The 13 films that contain barium in the following table were each treated with PBEsol in Quantum ESPRESSO, and the table shows the calculated surface energy, density of states near the Fermi level and work function.

```
crystal           crystal structure    film  surface energy (J/m²)  DOS within 0.2 eV of the Fermi level (states/eV per atom)  work function (eV)
BaFe2As2(101)                I4/mmm   3.7 Å                    1.1                                                       0.77                4.16
Ba2TiNbS6(10-10)              P-3m1  17.5 Å                    0.3                                                       0.11                3.75
BaPd2As2(100)                I4/mmm   6.7 Å                    0.8                                                       0.54                3.72
BaIn2SiGe(100)                 I4mm   9.2 Å                    0.6                                                       0.50                3.70
BaGe3(10-11)               P6_3/mmc  11.5 Å                    0.5                                                       0.25                3.63
BaPtAs(001)                   P2_13   6.7 Å                    0.8                                                       0.33                3.39
BaSrCuO3(010)                  Imm2   4.0 Å                    0.8                                                       0.74                3.18
Ba2SiGe(010)                   Amm2  10.0 Å                    0.8                                                       0.75                2.74
Ba2Ca5(100)                    C2/m  19.7 Å                    0.5                                                       1.49                2.64
BaSr(010)                      Cmmm  10.1 Å                    0.4                                                       1.20                2.58
BaHg(110)                 CsCl type  14.4 Å                    0.5                                                       0.80                2.57
Ba2Mg(101)                   I4/mcm  14.0 Å                    0.4                                                       1.60                2.53
BaZrPI(11-20)                   R3m   4.1 Å                    0.7                                                       1.16                2.50
```

Of the crystals in the table, BaFe2As2(101) has the largest work function (4.16 eV) and BaZrPI(11-20) the smallest work function (2.50 eV). Crystals with a higher density of states near the Fermi level tend to have a smaller work function, although the trend is not perfect. The trend does not hold everywhere. Compare BaFe2As2(101) and BaPtAs(001), with a density of states near the Fermi level of 0.77 states/eV per atom and 0.33 states/eV per atom respectively. Although BaFe2As2(101) has the higher density of states near the Fermi level, its work function of 4.16 eV is larger than the 3.39 eV found for BaPtAs(001). For the 3 crystals that contain arsenic, the mean work function comes to 3.76 eV. For all other crystals it is 2.98 eV.